VASP 6.6.1 calculations at the rVV10 level gave the formation energies of 11 crystals that contain nitrogen shown in the table. Values of the mean atomic mass follow from the composition and were not obtained from the calculations.

```
crystal	structure	formation energy (eV/atom)	mean atomic mass (u)
AlB2N3	Amm2	-1.0133	15.1
ScB2N3	Amm2	-0.8923	18.1
AlBN2	Cm	-0.8558	16.5
MnBrN	P-6m2	-0.1981	49.6
B2PN	Imm2	-0.0994	16.7
Ga2IN	P3m1	-0.0568	70.1
CuH12C4I2N20	P4nc	0.0102	16.9
InB5N6	P-6m2	0.4027	21.1
AuBiNCl	R3m	0.4324	113.9
Se3C4N5	P-1	0.4422	29.6
In2PN	P-6m2	0.5765	68.7
```

The formation energy is highest for In2PN (0.5765 eV/atom) and lowest for AlB2N3 (-1.0133 eV/atom). The mean atomic mass and the formation energy tend to increase together: crystals with a higher mean atomic mass mostly have a higher formation energy. The trend is broken by MnBrN and CuH12C4I2N20. With 49.6 u, MnBrN has a higher mean atomic mass than CuH12C4I2N20 with 16.9 u, but the formation energy of MnBrN (-0.1981 eV/atom) is lower than that of CuH12C4I2N20 (0.0102 eV/atom). AlBN2 and B2PN have nearly the same mean atomic mass (16.5 u and 16.7 u) but clearly different formation energies (-0.8558 eV/atom and -0.0994 eV/atom).